The work function and density of states near the Fermi level given here for 14 films that contain ruthenium come from PBEsol calculations in CP2K. Geometries come from a prior relaxation with PBE.

| crystal | crystal structure | film | work function (eV) | DOS within 0.2 eV of the Fermi level (states/eV per atom) |
|---|---|---|---|---|
| Ni2RuSi6(100) | I4/mmm | 3.9 Å | 4.54 | 0.456 |
| AlRu(110) | CsCl type | 17.0 Å | 4.98 | 0.882 |
| AlRuW(11-20) | P3m1 | 7.1 Å | 4.37 | 0.835 |
| Al3Ru5Ge2(110) | – | 11 Å, Ge at the surface | 4.84 | 0.817 |
| NiPdRuSi6(100) | I4mm | 7.8 Å | 4.97 | 0.286 |
| RhRu3(001) | Cmcm | 6.5 Å | 5.31 | 1.269 |
| TaNbRu2(110) | P4/mmm | 8.7 Å | 4.91 | 0.952 |
| RuRe(10-10) | P-3m1 | 9.5 Å | 4.91 | 0.883 |
| Al3Ru5Si2(110) | – | 11 Å, Si at the surface | 5.07 | 0.754 |
| Ir2Ru(0001) | CdI2 type | 20.1 Å | 5.60 | 0.997 |
| ScHfRu2(110) | P4/mmm | 6.8 Å | 4.53 | 1.038 |
| Ru2SbP(100) | Pmn2_1 | 6.3 Å | 4.85 | 0.589 |
| IrRu(11-20) | WC type | 6.8 Å | 4.77 | 1.459 |
| Ti2Al3Ru5(110) | – | 11 Å, Ti at the surface | 4.93 | 0.702 |

The highest density of states near the Fermi level belongs to IrRu(11-20) (1.459 states/eV per atom), the lowest density of states near the Fermi level to NiPdRuSi6(100) (0.286 states/eV per atom). The density of states near the Fermi level and the work function show no clear relation in this table. Mean density of states near the Fermi level: 0.499 states/eV per atom for the 3 crystals that contain silicon, 0.948 states/eV per atom for the rest.